This table holds 12 crystals that contain hafnium. Its columns give the bulk modulus and elastic constant C11. All values came from LDA calculations in GPAW.

| crystal | bulk modulus (GPa) | C11 (GPa) |
|---|---|---|
| HfN (rock salt) | 310.4 | 691.8 |
| HfZnCu2 (Heusler) | 162.2 | 196.7 |
| HfO2 (fluorite) | 289.1 | 617.8 |
| HfPdGe (half-Heusler) | 161.2 | 216.6 |
| HfRhAs (half-Heusler) | 177.6 | 238.9 |
| HfPt (CsCl type) | 207.5 | 226.1 |
| HfPtSi (half-Heusler) | 183.4 | 255.5 |
| HfRu (CsCl type) | 227.3 | 415.7 |
| HfAlNi2 (Heusler) | 188.7 | 253.3 |
| SrHfO3 (cubic perovskite) | 187.9 | 405.2 |
| HfNi2 (cubic Laves) | 215.3 | 326.8 |
| HfNiSi (half-Heusler) | 178.2 | 312.2 |

A higher elastic constant C11 generally went with a higher bulk modulus. This was a tendency, not a strict rule. The tendency failed for HfNiSi and HfPt. HfNiSi had a higher elastic constant C11 (312.2 GPa against 226.1 GPa). But its bulk modulus of 178.2 GPa was lower than the 207.5 GPa of HfPt.